Density and formation energy of crystals that contain tungsten

We now look at 10 crystals that contain tungsten. Their density and formation energy, as given below, come from LAK calculations carried out in VASP 6.6.1. The mean atomic mass follows from the formula and does not depend on the calculations.

```
crystal    structure  mean atomic mass (u)  density (g/cm³)  formation energy (eV/atom)
TiCu2AgW        I4mm                 93.33            10.14                       0.325
Al3W          I4/mmm                 66.20             7.28                      −0.119
WSiGe           F222                 94.85            10.95                       0.192
WSi             Cmmm                105.96            12.08                       0.336
WMoO6           R-3m                 46.97             5.61                      −2.211
V2WN3          P-62c                 54.62             9.72                      −0.962
WMoO6           P4mm                 46.97             5.45                      −2.280
NbWSi2Ge2       Cmmm                 79.70             8.77                      −0.095
WMoSi2Ge2       Cmmm                 80.20             9.21                      −0.068
HfTiWSi6          P2                 64.30             7.34                      −0.304
```

- The formation energy ranges from −2.280 eV/atom for WMoO6 (P4mm) up to 0.336 eV/atom for WSi.
- Crystals with a higher mean atomic mass mostly have a higher formation energy as well, although this is a tendency rather than a strict rule.
- Compare WSiGe with TiCu2AgW. Although the mean atomic mass of WSiGe (94.85 u) is higher than that of TiCu2AgW (93.33 u), the formation energy of WSiGe (0.192 eV/atom) is lower than that of TiCu2AgW (0.325 eV/atom).
- Averaged over the 3 crystals that contain molybdenum, the formation energy is −1.520 eV/atom, compared with −0.090 eV/atom for the remaining crystals.

We should keep in mind that these results do not show whether each crystal can be made. Some are known only from calculations.